### Crystals that contain oxygen compared by band gaps

The rows hold 11 crystals that contain oxygen. Their band gaps are calculated values, obtained with TASK in GPAW. The geometries come from an earlier relaxation with PBEsol. Unlike the other values, mean atomic mass is taken directly from the formula.

```
crystal            band gap (eV)  mean atomic mass (u)
MgO (rock salt)              7.4                  20.2
Zr2SiGeO8 (Pm)               3.6                  34.3
BaO (NiAs type)              3.8                  76.7
YAlO3 (R-3c)                 6.5                  32.8
ScBiTeO2 (I4mm)              1.3                  82.7
Ba2TaBiO6 (Fm-3m)            3.5                  76.1
HfO2 (P4_2/nmc)              6.0                  70.2
HfTiPb2O6 (P4mm)             3.4                  73.7
Ba2CdWO6 (Fm-3m)             3.9                  66.7
Pb4As2O (I4/mmm)             0.0                 142.1
ZnHgO2 (P3m1)                0.0                  74.5
```

HfTiPb2O6 and ZnHgO2 have nearly the same mean atomic mass, 73.7 u and 74.5 u. Their band gap differs clearly, 3.4 eV against 0.0 eV. Where the mean atomic mass is higher, the band gap is mostly smaller. BaO and HfTiPb2O6 go against this. BaO has the higher mean atomic mass (76.7 u against 73.7 u) but the larger band gap (3.8 eV against 3.4 eV).